**Calculated ionisation energy and minimum direct gap for films with (11-20) faces**

The table below lists ionisation energy and minimum direct gap for 6 films with (11-20) faces. These are calculated values, obtained with WC using GPAW. Before these calculations, the structures had been relaxed with a different method, HSE06.

| crystal | crystal structure | film | ionisation energy (eV) | minimum direct gap (eV) |
|---|---|---|---|---|
| GaSiO3(11-20) | P-31m | 9.4 Å | 7.32 | 3.25 |
| GaBiTeO6(11-20) | P312 | 10.4 Å | 6.95 | 2.32 |
| CsIBr2(11-20) | R-3m | 16.1 Å | 5.86 | 2.01 |
| AlBPN(11-20) | P3m1 | 7.9 Å | 5.23 | 1.77 |
| MgSnPbSe3(11-20) | P3m1 | 8.3 Å | 4.82 | 1.53 |
| MgZn2P2(11-20) | P-3m1 | 3.9 Å | 5.07 | 1.42 |

If you compare minimum direct gaps and ionisation energies, the crystals with the larger minimum direct gaps mostly also have the higher ionisation energies. The trend does not hold everywhere. MgSnPbSe3(11-20) has a larger minimum direct gap than MgZn2P2(11-20) (1.53 eV vs. 1.42 eV), and still its ionisation energy (4.82 eV) is lower than that of MgZn2P2(11-20) (5.07 eV). The largest minimum direct gap in the table belongs to GaSiO3(11-20) (3.25 eV), and the smallest to MgZn2P2(11-20) (1.42 eV).